## Calculated maximum atomic spin moment, density of states near the Fermi level, maximum shift of a host atom and outward shift of the neighbours for iron vacancies

The table below lists maximum atomic spin moment, density of states near the Fermi level, maximum shift of a host atom and outward shift of the neighbours for 13 iron vacancies, all calculated with PBE in the unnamed plane-wave code.

| crystal | crystal structure | defect | max. spin moment of an atom (μB) | DOS within 0.4 eV of the Fermi level (states/eV per atom) | max. shift of a host atom (Å) | mean outward shift of neighbours (Å) |
|---|---|---|---|---|---|---|
| FeNi4 | I4/m | Fe vacancy, cell of 29 atoms | 2.829 | 1.2 | 0.04 | 0.0 |
| AlFe3 | Fm-3m | Fe vacancy (next to 8 Fe), cell of 31 atoms | 2.464 | 0.9 | 0.13 | −0.1 |
| FeB | Pnma | Fe vacancy, cell of 31 atoms | 1.502 | 0.7 | 0.09 | 0.0 |
| FeTe2 | Pnnm | Fe vacancy, cell of 23 atoms | 0.125 | 0.5 | 0.07 | 0.0 |
| FeSb3 | Im-3 | Fe vacancy, cell of 31 atoms | 1.010 | 0.7 | 0.13 | 0.1 |
| FePd | R-3m | Fe vacancy, cell of 31 atoms | 3.018 | 1.0 | 0.06 | 0.0 |
| FeCo | C2/m | Fe vacancy (next to 4 Co and 4 Fe), cell of 23 atoms | 2.763 | 0.8 | 0.07 | 0.0 |
| MnFePd6 | Fm-3m | Fe vacancy, cell of 31 atoms | 3.948 | 0.9 | 0.01 | 0.0 |
| Fe | I4/mmm | Fe vacancy, cell of 31 atoms | 2.029 | 1.3 | 0.04 | 0.0 |
| ScFeGe | P-62m | Fe vacancy, cell of 26 atoms | 2.010 | 0.9 | 0.09 | 0.0 |
| Fe3Mo3N | Fd-3m | Fe vacancy (6-fold site), cell of 27 atoms | 1.818 | 1.0 | 0.16 | −0.1 |
| AlFe2Co | P4/mmm | Fe vacancy, cell of 31 atoms | 2.492 | 0.9 | 0.08 | 0.0 |
| Fe2Ni3 | R-3m | Fe vacancy, cell of 34 atoms | 2.627 | 1.2 | 0.05 | 0.0 |

There is a tendency for maximum shift of a host atom and maximum atomic spin moment to move in opposite directions: where the maximum shift of a host atom is larger, the maximum atomic spin moment is usually smaller. Against the tendency, the Fe vacancy in AlFe3 and the Fe vacancy in FeTe2 stand the other way round in maximum atomic spin moment: the Fe vacancy in AlFe3 has the larger maximum shift of a host atom (0.13 Å vs. 0.07 Å), but a maximum atomic spin moment of 2.464 μB, which is larger than 0.125 μB. Of all entries, the Fe vacancy in MnFePd6 shows the largest maximum atomic spin moment, 3.948 μB, and the Fe vacancy in FeTe2 the smallest, 0.125 μB.